## Calculated mean nearest-neighbour distance and surface energy of films with (110) faces

The table below collects the calculated mean nearest-neighbour distance and surface energy of 10 films with (110) faces, obtained with PET-OMat-S in UPET.

| crystal | crystal structure | film | mean nearest-neighbour distance (Å) | surface energy (J/m²) |
|---|---|---|---|---|
| BeFeNiSi(110) | F-43m | 3.8 Å | 2.30 | 2.072 |
| Co(110) | fcc | 3.7 Å | 2.33 | 2.512 |
| Ni(110) | fcc | 7.3 Å | 2.39 | 2.460 |
| TiAlCo2(110) | P4/mmm | 4.2 Å | 2.42 | 1.900 |
| FeCo2Ge(110) | Heusler | 8.1 Å | 2.43 | 1.569 |
| Al2CoRu(110) | Heusler | 6.2 Å | 2.51 | 2.145 |
| SrSi2(110) | I4_1/amd | 7.8 Å | 2.60 | 0.653 |
| Pb2SeS(110) | P2/m | 11.0 Å | 2.82 | 0.356 |
| SrSe(110) | rock salt | 11.0 Å | 3.07 | 0.709 |
| SrTe(110) | rock salt | 9.4 Å | 3.24 | 0.537 |

Of the crystals listed, Co(110) has the highest surface energy, 2.512 J/m², and Pb2SeS(110) the lowest, 0.356 J/m². Crystals with a higher surface energy mostly have a smaller mean nearest-neighbour distance. Against this tendency, Ni(110) has a higher surface energy than BeFeNiSi(110) (2.460 J/m² against 2.072 J/m²) but a larger mean nearest-neighbour distance (2.39 Å against 2.30 Å). Averaged over the 3 crystals that contain strontium, the surface energy comes to 0.633 J/m², while the others average 1.859 J/m².